The table below lists the band gaps of 15 crystals of space group P-4m2 that contain oxygen, calculated with WC in SIESTA. Before these calculations, the structures had been relaxed with PBEsol. The mean atomic mass is listed for reference and follows from the formula, not from any calculation.

```
crystal  mean atomic mass (u)  band gap (eV)
NbAlO4                  30.65            2.2
ScNbO4                  33.64            1.8
ZrTiO4                  33.85            2.4
NbVO4                   34.64            0.0
TaAlO4                  45.32            3.0
HfTiO4                  48.39            2.4
HfVO4                   48.90            0.0
LaNbO4                  49.30            1.3
LuNbO4                  55.31            1.3
ZrHfO4                  55.62            4.2
YTaO4                   55.64            2.3
HfNbO4                  55.90            0.0
HfSnO4                  60.20            1.8
ZrHf3O8                 62.89            4.3
NiAuO2                  71.92            0.0
```

Sorting by the band gap does not put the mean atomic mass in any recognisable order here. If we take only the 3 crystals that contain zirconium, the mean band gap is 3.6 eV, compared with 1.3 eV for the remaining ones.